**Calculated distance to the site's neighbours, change in volume per atom and maximum gap near the Fermi level for point defects in crystals that contain tin**

For each of 10 point defects in crystals that contain tin, the distance to the site's neighbours, change in volume per atom and maximum gap near the Fermi level were calculated with HSE06, using the unnamed plane-wave code, and are entered in the table.

| crystal | crystal structure | defect | mean distance to neighbours (Å) | change in volume (%) | max. gap near the Fermi level (eV) |
|---|---|---|---|---|---|
| SnPb3Se4 | Pmn2_1 | Sb-doped, cell of 32 atoms | 3.02 | −0.048 | 0.3 |
| Zn2Sn2Sb3As | C2 | Bi-doped, cell of 32 atoms | 2.82 | 0.432 | 0.3 |
| Ga4SnSb2Te | I-42m | Bi-doped, cell of 32 atoms | 2.75 | 0.165 | 0.3 |
| SnO2 | rutile | 12.5% P | 2.42 | 14.479 | 0.7 |
| Cu2ZnSnS4 | I-42m | Ru-doped, cell of 32 atoms | 2.40 | 0.874 | 0.8 |
| CdSnP2 | I-42d | Ga-doped, cell of 32 atoms | 2.41 | −0.668 | 0.9 |
| Nb2FePtSn2 | I-42d | P-doped, cell of 24 atoms | 2.75 | −1.879 | 1.0 |
| SnS | Pnma | Ca-doped, cell of 32 atoms | 2.79 | −0.806 | 1.4 |
| BaSnO3 | cubic perovskite | 8.33% S | 2.37 | 6.508 | 1.6 |
| Sr4SnO6 | R-3c | Pb-doped, cell of 44 atoms | 2.18 | 0.918 | 4.2 |

Taking only the 3 crystals that contain oxygen gives a mean maximum gap near the Fermi level of 2.2 eV. All other entries give 0.7 eV. On the whole, crystals with a larger maximum gap near the Fermi level have a smaller distance to the site's neighbours, though not without exception.

Ca-doped SnS goes against this: its maximum gap near the Fermi level is larger than that of SnO2 with 12.5% P (1.4 eV against 0.7 eV), yet its distance to the site's neighbours of 2.79 Å is larger than the 2.42 Å of SnO2 with 12.5% P. P-doped Nb2FePtSn2 and Ru-doped Cu2ZnSnS4 likewise break the pattern. Although the maximum gap near the Fermi level of P-doped Nb2FePtSn2 is larger (1.0 eV against 0.8 eV), its distance to the site's neighbours is larger (2.75 Å against 2.40 Å).